Below are band gaps of 11 crystals of space group P6_3/mmc that contain oxygen. We calculated them with GPAW 26.7.0 at the r2SCAN level. Note on the mass column: these values come from the formulas, not from the calculations.

| crystal | band gap (eV) | mean atomic mass (u) |
|---|---|---|
| SiO2 | 6.1 | 20 |
| TiO2 | 3.8 | 27 |
| SrMnO3 | 1.1 | 38 |
| YFeO3 | 0.3 | 39 |
| Mg2In2O5 | 2.0 | 40 |
| BaCoO3 | 0.0 | 49 |
| Ba3Nb2SnO9 | 2.0 | 57 |
| LuYO3 | 3.6 | 62 |
| Ba3Nb2PbO9 | 3.0 | 63 |
| Ba3SrTa2O9 | 4.4 | 67 |
| Cs3AgO | 1.7 | 105 |

The band gap ranges from 0.0 eV for BaCoO3 to 6.1 eV for SiO2. We see no clear pattern between mean atomic mass and band gap in this set.